Fermi velocity, density of states near the Fermi level and net spin moment per atom were calculated for 9 crystals that contain palladium with LDA in SIESTA 5.4.2 and are collected below. Before the runs, all structures had been relaxed with PBE.

```json
[
  {"crystal": "Co2Pd", "structure": "CdI2 type", "mean Fermi velocity (×10⁵ m/s)": 3.57, "DOS within 0.2 eV of the Fermi level (states/eV per atom)": 0.92, "net moment per atom (μB)": 1.25},
  {"crystal": "Fe2PdPt", "structure": "P4mm", "mean Fermi velocity (×10⁵ m/s)": 3.54, "DOS within 0.2 eV of the Fermi level (states/eV per atom)": 0.78, "net moment per atom (μB)": 1.55},
  {"crystal": "FeCoPd2", "structure": "Pmm2", "mean Fermi velocity (×10⁵ m/s)": 2.92, "DOS within 0.2 eV of the Fermi level (states/eV per atom)": 0.95, "net moment per atom (μB)": 1.34},
  {"crystal": "NiPd", "structure": "R-3m", "mean Fermi velocity (×10⁵ m/s)": 2.72, "DOS within 0.2 eV of the Fermi level (states/eV per atom)": 1.76, "net moment per atom (μB)": 0.51},
  {"crystal": "NiPd", "structure": "P4/mmm", "mean Fermi velocity (×10⁵ m/s)": 2.62, "DOS within 0.2 eV of the Fermi level (states/eV per atom)": 1.80, "net moment per atom (μB)": 0.50},
  {"crystal": "Ni2Pd", "structure": "I4/mmm", "mean Fermi velocity (×10⁵ m/s)": 2.38, "DOS within 0.2 eV of the Fermi level (states/eV per atom)": 1.79, "net moment per atom (μB)": 0.54},
  {"crystal": "Ni2PdPt", "structure": "Pmmm", "mean Fermi velocity (×10⁵ m/s)": 2.31, "DOS within 0.2 eV of the Fermi level (states/eV per atom)": 1.70, "net moment per atom (μB)": 0.48},
  {"crystal": "VPd3", "structure": "Cu3Au type", "mean Fermi velocity (×10⁵ m/s)": 2.21, "DOS within 0.2 eV of the Fermi level (states/eV per atom)": 1.21, "net moment per atom (μB)": 0.32},
  {"crystal": "NiPd", "structure": "P-3m1", "mean Fermi velocity (×10⁵ m/s)": 1.91, "DOS within 0.2 eV of the Fermi level (states/eV per atom)": 2.05, "net moment per atom (μB)": 0.50}
]
```

Crystals with a larger net spin moment per atom mostly have a higher Fermi velocity as well. Exception: NiPd (P-3m1) has the larger net spin moment per atom (0.50 μB vs 0.48 μB for Ni2PdPt), but its Fermi velocity is lower (1.91 ×10⁵ m/s vs 2.31 ×10⁵ m/s). Averaged over the 5 crystals that contain nickel, the net spin moment per atom is 0.51 μB. Over the rest it is 1.11 μB.